### Tabulated density of states near the Fermi level, net spin moment per atom and degree of spin polarisation near the Fermi level for crystals of space group I4/mmm that contain fluorine

In the table that follows, 8 crystals of space group I4/mmm that contain fluorine are listed together with their density of states near the Fermi level, net spin moment per atom and degree of spin polarisation near the Fermi level, as calculated with PBEsol in VASP 6.6.1.

| crystal | DOS within 0.2 eV of the Fermi level (states/eV per atom) | net moment per atom (μB) | degree of spin polarisation (%) |
|---|---|---|---|
| In2FeF4 | 0.72 | 0.57 | 99 |
| Rb3TiF6 | 0.62 | 0.10 | 97 |
| Cs2CuF4 | 0.15 | 0.14 | 97 |
| Ba2Fe2Se2OF2 | 0.41 | 0.88 | 54 |
| Ba2Co2S2OF2 | 0.51 | 0.61 | 43 |
| CrIn2F4 | 0.34 | 0.53 | 41 |
| Sr2Fe2Se2OF2 | 0.50 | 0.85 | 31 |
| Ba2Ni2S2OF2 | 0.56 | 0.06 | 25 |

The values of the density of states near the Fermi level extend from 0.15 states/eV per atom, obtained for Cs2CuF4, up to 0.72 states/eV per atom, obtained for In2FeF4. No clear relation between the density of states near the Fermi level and the degree of spin polarisation near the Fermi level can be discerned in this table.